# Computed data for crystals of three elements: band gap and effective electron mass

All values in the table were calculated with PW91 in GPAW and give the band gap and effective electron mass of 9 crystals of three elements. Before the calculations, each structure was relaxed with PBE.

<table>
<tr><th>crystal</th><th>structure</th><th>band gap (eV)</th><th>electron mass (mₑ)</th></tr>
<tr><td>Cd2TeS</td><td>Cm</td><td>0.41</td><td>0.065</td></tr>
<tr><td>Ga5AsP4</td><td>Imm2</td><td>1.22</td><td>0.082</td></tr>
<tr><td>ZnSnO3</td><td>R3c</td><td>1.08</td><td>0.176</td></tr>
<tr><td>Ga2BP3</td><td>Pm</td><td>0.78</td><td>0.312</td></tr>
<tr><td>SiGe5N8</td><td>R-3m</td><td>2.11</td><td>0.317</td></tr>
<tr><td>Si5SnC6</td><td>P3m1</td><td>0.81</td><td>0.451</td></tr>
<tr><td>Si5GeN8</td><td>Pm</td><td>3.93</td><td>0.469</td></tr>
<tr><td>Si2SnS6</td><td>C2</td><td>1.40</td><td>0.492</td></tr>
<tr><td>SiGeO4</td><td>C222_1</td><td>4.27</td><td>0.640</td></tr>
</table>

Where the band gap is larger, the effective electron mass is mostly larger as well. Against this tendency, Ga5AsP4 has a larger band gap than Ga2BP3 (1.22 eV and 0.78 eV) and still a smaller effective electron mass (0.082 mₑ and 0.312 mₑ).

The mean band gap is 3.44 eV for the 3 crystals that contain germanium and 0.95 eV for the others. Of all entries, SiGeO4 has the largest band gap and Cd2TeS the smallest band gap, with 4.27 eV and 0.41 eV.